# Results for crystals of the NiAs type: formation energy and lattice parameter a

The formation energy and lattice parameter a of 6 crystals of the NiAs type were computed at the SevenNet-0 level with SevenNet. The table below collects the results.

| crystal | formation energy (eV/atom) | a (Å) |
|---|---|---|
| VP | -0.829 | 3.154 |
| MoP | -0.671 | 3.271 |
| MnP | -0.497 | 3.470 |
| CoTe | -0.099 | 3.913 |
| CuSn | -0.028 | 4.202 |
| CoIr | 0.066 | 2.673 |

In these results, formation energy and lattice parameter a did not appear to be related in any clear way. The calculated lattice parameter a was largest for CuSn (4.202 Å) and smallest for CoIr (2.673 Å).